## Results for crystals of space group Fm-3m: volume per atom, band gap and maximum atomic spin moment

The following table holds calculated volume per atom, band gap and maximum atomic spin moment for 6 crystals of space group Fm-3m. The calculations used WC and were run in SIESTA.

| crystal | volume per atom (Å³) | band gap (eV) | max. spin moment of an atom (μB) |
|---|---|---|---|
| Ca2AgOsO6 | 13.417 | 0.00 | 0.67 |
| Rb2KVF6 | 17.293 | 0.00 | 1.81 |
| Fe3Sn | 13.303 | 0.00 | 2.61 |
| Fe3Ni | 11.259 | 0.00 | 2.73 |
| FeNi3 | 10.788 | 0.00 | 2.89 |
| Rb2KFeF6 | 17.381 | 1.63 | 4.13 |

On the whole, a larger band gap goes with a larger volume per atom. The volume per atom ranges from 10.788 Å³ for FeNi3 to 17.381 Å³ for Rb2KFeF6.